Here we summarize r2SCAN calculations in the unnamed plane-wave code of the elastic constant C33 and shear modulus for 8 crystals that contain thorium.

| crystal | C33 (GPa) | shear modulus (GPa) |
|---|---|---|
| ThCs2F6 (P-62m) | 117 | 18 |
| ThRu3B2 (P6/mmm) | 404 | 110 |
| ThPd2Ge2 (I4/mmm) | 200 | 49 |
| ThIn4C4 (I4/m) | 301 | 51 |
| ThBrN (P4/nmm) | 14 | 28 |
| ThAl8Cu4 (I4/mmm) | 182 | 60 |
| ThAl4C4 (I4/m) | 400 | 113 |
| ThOs2Ge2 (I4/mmm) | 278 | 84 |

As a rule, the elastic constant C33 is higher where the shear modulus is higher, with some exceptions. Compare ThBrN and ThCs2F6. The shear modulus is higher for ThBrN (28 GPa against 18 GPa), but the elastic constant C33 of ThBrN is lower (14 GPa against 117 GPa), contrary to the trend. Of all the crystals listed, ThAl4C4 has the highest shear modulus (113 GPa) and ThCs2F6 the lowest (18 GPa).